**Table of surface energy, band gap and electron affinity for films that contain indium**

I calculated surface energy, band gap and electron affinity for 9 films that contain indium with r2SCAN, using VASP. The results are collected in the table below.

| crystal | crystal structure | film | surface energy (J/m²) | band gap (eV) | electron affinity (eV) |
|---|---|---|---|---|---|
| ScInO3(0001) | R-3 | 19.1 Å | 1.4 | 3.50 | 2.9 |
| InSb(110) | zinc blende | 11.7 Å | 0.4 | 0.84 | 3.9 |
| In3As2P(100) | I-4m2 | 6.4 Å | 0.7 | 0.75 | 4.4 |
| Ga2InB2Sb5(11-20) | R3m | 8.2 Å | 0.4 | 0.43 | 4.3 |
| YScInN3(010) | Imm2 | 7.0 Å | 1.1 | 1.60 | 2.3 |
| In5As4P(11-20) | R3m | 6.4 Å | 0.6 | 0.78 | 4.4 |
| GaIn4Sb5(100) | I-4m2 | 7.0 Å | 0.5 | 0.35 | 4.4 |
| InI(100) | Cmcm | 7.1 Å | 0.2 | 1.98 | 3.4 |
| ScInN2(010) | C2/m | 8.1 Å | 2.4 | 0.18 | 4.1 |

As a rule, the electron affinity is smaller where the band gap is larger, though not in every case. An exception is In3As2P(100): its band gap (0.75 eV) is larger than that of ScInN2(010) (0.18 eV), yet its electron affinity (4.4 eV) is larger than that of ScInN2(010) (4.1 eV). Of all the crystals, ScInO3(0001) has the largest band gap, at 3.50 eV, and ScInN2(010) has the smallest, at 0.18 eV.